Volume per atom, Young's modulus and minimum direct gap in crystals of space group P-3m1

Calculations with PBEsol in VASP give the volume per atom, Young's modulus and minimum direct gap shown here. The set holds 16 crystals of space group P-3m1.

```
crystal,volume per atom (Å³),Young's modulus (GPa),minimum direct gap (eV)
Cs2MgCdBr6,32.8,10.62,3.24
KTlBr2,35.4,18.50,3.06
Ca3Sb2,32.0,43.15,0.93
AlInCu2S4,20.3,48.25,1.15
LiSbTe2,27.4,53.04,0.75
BaNa2S2,26.4,53.44,2.95
BaCaLi2As2,22.9,79.16,0.85
CaCd2As2,23.5,80.48,0.27
Sc3C2F,12.9,164.62,0.34
MgZnCdO3,10.7,175.87,0.94
ScGa2InO6,11.3,212.77,2.33
YScAl2O6,11.0,243.74,4.18
SrAl2C2,14.0,243.86,1.29
Th2ZrO6,13.2,250.85,3.91
BaSr2Ti3O9,12.1,287.67,2.05
CaBe2N2,9.0,338.36,2.84
```

In most cases, the volume per atom is smaller when the Young's modulus is higher. This is a tendency, not a law. One exception is Th2ZrO6 compared with MgZnCdO3. The Young's modulus of Th2ZrO6 is higher (250.85 GPa against 175.87 GPa). Its volume per atom, 13.2 Å³, is still larger than the 10.7 Å³ of MgZnCdO3. Group the crystals by whether they contain oxygen. There are 5 that do, with a mean Young's modulus of 234.18 GPa. The others have a mean of 103.04 GPa. Young's modulus spans from 10.62 GPa for Cs2MgCdBr6 to 338.36 GPa for CaBe2N2. So CaBe2N2 has the highest Young's modulus and Cs2MgCdBr6 the lowest Young's modulus.